For this sheet I ran LDA calculations in GPAW 26.7.0 on 11 crystals of space group Pm that contain boron. The table gives the resulting band gaps. I did not relax the structures again, as this had been done beforehand with r2SCAN. The column of mean atomic mass needs no calculation, since the formula determines it.

| crystal | mean atomic mass (u) | band gap (eV) |
|---|---|---|
| CoNi2PtB4 | 51.8 | 0.00 |
| InBSbAs | 80.6 | 0.00 |
| Ga2B2SbAsN2 | 48.2 | 0.00 |
| Ga2InBAs4 | 70.6 | 0.00 |
| Ga7BAs8 | 68.6 | 0.33 |
| Al3BAs2P2 | 37.9 | 0.58 |
| AlGaInBP4 | 43.3 | 0.60 |
| Ga7BP8 | 46.7 | 0.93 |
| B4PN3 | 14.5 | 1.09 |
| Ga7BN8 | 38.2 | 2.39 |
| AlGaB4N6 | 18.7 | 2.80 |

The mean atomic mass and the band gap tend to move in opposite directions: where the mean atomic mass is higher, the band gap is mostly smaller. Not every pair follows this. For Ga7BAs8 the mean atomic mass is 68.6 u and for Ga2B2SbAsN2 it is 48.2 u, so Ga7BAs8 has the higher mean atomic mass, yet the band gap of Ga7BAs8, 0.33 eV, is larger than that of Ga2B2SbAsN2, 0.00 eV.